### Table of volume per atom and density for crystals of three elements

Below are the volume per atom and density of 15 crystals of three elements. All values come from calculations with r2SCAN+rVV10 in VASP.

| crystal | structure | volume per atom (Å³) | density (g/cm³) |
|---|---|---|---|
| TiMoSi4 | F222 | 13.61 | 5.209 |
| Hf3GeO8 | Pm-3m | 10.24 | 9.949 |
| LaFeGe3 | I4mm | 18.63 | 7.355 |
| Si2Ge3Sn | P3m1 | 23.56 | 4.613 |
| Zr2P2S | P-3m1 | 19.34 | 4.747 |
| SnPbTe3 | R3m | 32.86 | 7.163 |
| ReMoSe4 | C2/m | 20.51 | 8.069 |
| YbNi2Ge2 | I4/mmm | 15.66 | 9.239 |
| HfSnO3 | cubic perovskite | 13.76 | 8.333 |
| Ru4Si3Sn | R3 | 14.09 | 8.948 |
| Ca3SbN | Pm-3m | 22.71 | 3.743 |
| Sc2Ge2S5 | P-3m1 | 20.68 | 3.528 |
| AlGaIr2 | P4/mmm | 13.58 | 14.713 |
| TiNiGe | half-Heusler | 14.72 | 6.738 |
| MgSnS2 | P4/nmm | 25.88 | 3.323 |

The largest volume per atom belongs to SnPbTe3, at 32.86 Å³. The smallest volume per atom belongs to Hf3GeO8, at 10.24 Å³. As a tendency, a larger volume per atom goes with a lower density. A few crystals may depart from it. Compare SnPbTe3 with Sc2Ge2S5: the volume per atom is larger for SnPbTe3 (32.86 Å³) than for Sc2Ge2S5 (20.68 Å³), while the density of SnPbTe3 (7.163 g/cm³) is higher than that of Sc2Ge2S5 (3.528 g/cm³). This is an exception to the tendency. Why is SnPbTe3 denser than Sc2Ge2S5 when its volume per atom is larger? Its atoms are heavier on average, 142 u compared with 44 u, and that outweighs the extra volume. The tendency is broken once more by ReMoSe4 and TiMoSi4. For ReMoSe4 we find a volume per atom of 20.51 Å³, and for TiMoSi4 one of 13.61 Å³, so ReMoSe4 has the larger volume per atom. Its density, however, is 8.069 g/cm³ and therefore higher than the 5.209 g/cm³ found for TiMoSi4. Density is mean atomic mass over volume per atom. For ReMoSe4 the volume per atom is larger than for TiMoSi4, but its mean atomic mass of 100 u, against 43 u, is high enough to make ReMoSe4 the denser crystal. Although TiMoSi4 and AlGaIr2 are nearly equal in volume per atom, 13.61 Å³ against 13.58 Å³, they differ clearly in density, 5.209 g/cm³ against 14.713 g/cm³.